This table summarizes minimum optical phonon frequency and elastic constant C13 of 7 crystals of space group P6_3/mmc, as computed at the optB88-vdW level with CP2K. Mean atomic masses follow directly from the chemical formulae and were not computed.

| crystal | min. optical phonon at Γ (cm⁻¹) | mean atomic mass (u) | C13 (GPa) |
|---|---|---|---|
| GaP | −133.7 | 50.35 | 2 |
| BP | −42.2 | 20.89 | 0 |
| ReTe2 | 15.0 | 147.14 | 11 |
| InSe | 17.5 | 96.90 | 12 |
| LiTaTe2 | 33.4 | 110.77 | 33 |
| LiTaSe2 | 40.2 | 86.46 | 38 |
| Ge | 45.7 | 72.63 | 22 |

Among all entries, LiTaSe2 has the highest elastic constant C13 at 38 GPa, while BP has the lowest at 0 GPa. Where the minimum optical phonon frequency is higher, the elastic constant C13 is usually higher too. Compared with GaP, BP has a higher minimum optical phonon frequency (−42.2 cm⁻¹ versus −133.7 cm⁻¹) and yet a lower elastic constant C13 (0 GPa versus 2 GPa). As is customary, the phonon frequencies reported here use negative values for imaginary modes. A structure with such modes is not stable in the given form.